**Sheets that contain sulfur: ionisation energy, electron affinity and minimum direct gap**

Below are the ionisation energy, electron affinity and minimum direct gap of 6 sheets that contain sulfur. The calculations used r2SCAN+rVV10 as implemented in VASP 6.6.1. Before the calculations, each structure was relaxed using r2SCAN+D3(BJ).

| crystal | form | ionisation energy (eV) | electron affinity (eV) | minimum direct gap (eV) |
|---|---|---|---|---|
| PtSn2S6 | single layer | 6.63 | 4.898 | 2.221 |
| HfSnSe2S2 | 2 layers | 6.44 | 6.290 | 1.063 |
| WMo3S8 | single layer | 6.10 | 4.287 | 1.830 |
| Cu2WS4 | 2 layers | 5.89 | 4.162 | 2.120 |
| HfTiSe2S2 | 3 layers | 5.88 | 5.575 | 0.304 |
| Hf2TeSe2S | single layer | 5.25 | 4.836 | 0.506 |

The minimum direct gap is largest for PtSn2S6, at 2.221 eV, and smallest for HfTiSe2S2, at 0.304 eV. There is a tendency for the ionisation energy to be higher when the minimum direct gap is larger.

Cu2WS4 and HfSnSe2S2 go against this tendency. Cu2WS4 has the larger minimum direct gap (2.120 eV against 1.063 eV), yet its ionisation energy is lower: 5.89 eV against 6.44 eV. The 3 crystals that contain selenium have a mean minimum direct gap of 0.624 eV, the others a mean of 2.057 eV.